## Table of electron affinity, band gap and ionisation energy for films that contain oxygen

The data set covers 9 films that contain oxygen. For each of them the table gives the electron affinity, band gap and ionisation energy, calculated with BLYP in SIESTA 5.4.2. Before these calculations, the crystal structures were relaxed with PBE.

| crystal | crystal structure | film | electron affinity (eV) | band gap (eV) | ionisation energy (eV) |
|---|---|---|---|---|---|
| Li2NbBiO6(11-20) | R-3 | 5.3 Å | 5.46 | 1.029 | 6.5 |
| TiSiO4(100) | Cmmm | 12.6 Å | 5.95 | 1.356 | 7.3 |
| Li2ZrO3(010) | C2/c | 4.5 Å | 2.58 | 1.712 | 4.3 |
| TiGeO4(010) | Cmmm | 6.5 Å | 5.74 | 1.758 | 7.5 |
| MgV2O6(010) | C2/m | 3.5 Å | 4.68 | 2.369 | 7.0 |
| LaAsO3(001) | P2_1/m | 12.1 Å | 1.94 | 2.707 | 4.6 |
| Al2O3(001) | C2/m | 11.0 Å | 3.59 | 2.783 | 6.4 |
| YAlO3(11-20) | R-3c | 5.3 Å | 1.82 | 4.101 | 5.9 |
| Lu2Si2O7(110) | C2/m | 10.7 Å | 2.13 | 4.116 | 6.2 |

As a rule, the electron affinity is smaller where the band gap is larger, though not in every case. MgV2O6(010) has a larger band gap than Li2ZrO3(010) (2.369 eV against 1.712 eV), yet its electron affinity is larger (4.68 eV against 2.58 eV). In this table Lu2Si2O7(110) reaches the largest band gap, 4.116 eV, while Li2NbBiO6(11-20) has the smallest band gap, 1.029 eV.